### The mean nearest-neighbour distance and formation energy of crystals that contain lithium, as calculated

For 11 crystals that contain lithium, I calculated the mean nearest-neighbour distance and formation energy with PBE in GPAW 26.7.0, and the results are in the table below.

| crystal | mean nearest-neighbour distance (Å) | formation energy (eV/atom) |
|---|---|---|
| LiNbO3 (R3c) | 1.92 | -2.5949 |
| Li9Si4 (P6_3/mmc) | 2.53 | -0.2496 |
| Li2ZrTi (Imma) | 2.93 | 0.1041 |
| LiPd2Sb (Heusler) | 2.76 | -0.5986 |
| LiInO (P4/mmm) | 2.19 | -1.0955 |
| Li2In3Sn2Pb (Pmmm) | 3.23 | -0.1394 |
| Li2Mg (Cmcm) | 2.94 | -0.0379 |
| Li2MgPb (P6_3/mmc) | 2.86 | -0.2439 |
| Li4Cu3Au3Ge2 (Cm) | 2.63 | -0.2532 |
| LiAg (CsCl type) | 2.76 | -0.2232 |
| LiCd3 (P6_3/mmc) | 3.00 | -0.1917 |

Crystals with a higher formation energy mostly have a larger mean nearest-neighbour distance as well, though not in every case. Compare Li9Si4 with LiPd2Sb. The formation energy of Li9Si4 is higher (-0.2496 eV/atom against -0.5986 eV/atom), and still its mean nearest-neighbour distance of 2.53 Å is smaller than that of LiPd2Sb, which is 2.76 Å. The same goes for Li2ZrTi compared with Li2In3Sn2Pb. Its formation energy is higher, 0.1041 eV/atom versus -0.1394 eV/atom, but its mean nearest-neighbour distance, at 2.93 Å, is smaller than the 3.23 Å of Li2In3Sn2Pb. Looking at formation energy, Li2ZrTi comes out highest at 0.1041 eV/atom and LiNbO3 lowest at -2.5949 eV/atom.